Computed basal-plane product of resistivity and mean free path, c-axis Drude plasma energy and mean nearest-neighbour distance for crystals that contain palladium

The table covers 7 crystals that contain palladium. Each row gives the basal-plane product of resistivity and mean free path, c-axis Drude plasma energy and mean nearest-neighbour distance as calculated with PBE in VASP 6.6.1.

| crystal | basal-plane product of resistivity and mean free path (×10⁻¹⁶ Ω m²) | c-axis Drude plasma energy (eV) | mean nearest-neighbour distance (Å) |
|---|---|---|---|
| Fe2PdPt (P4/mmm) | 7.23 | 5.578 | 2.6896 |
| CuPdSn (I4/mmm) | 9.46 | 4.923 | 2.6837 |
| CoNiPdPt (P4mm) | 5.61 | 5.363 | 2.6417 |
| PdIr (P4/mmm) | 5.07 | 7.263 | 2.7461 |
| AuPd (P4/mmm) | 8.70 | 5.876 | 2.8553 |
| CoPdGe (P3m1) | 9.33 | 4.173 | 2.4841 |
| Co3Pd (P-6m2) | 6.96 | 5.315 | 2.4930 |

There is a tendency for the c-axis Drude plasma energy to be higher where the mean nearest-neighbour distance is larger. Compare CuPdSn with CoNiPdPt: at 2.6837 Å against 2.6417 Å, the mean nearest-neighbour distance of CuPdSn is larger, while its c-axis Drude plasma energy of 4.923 eV is lower than the 5.363 eV of CoNiPdPt. CoPdGe sits at the low end with a mean nearest-neighbour distance of 2.4841 Å, and AuPd at the high end with 2.8553 Å.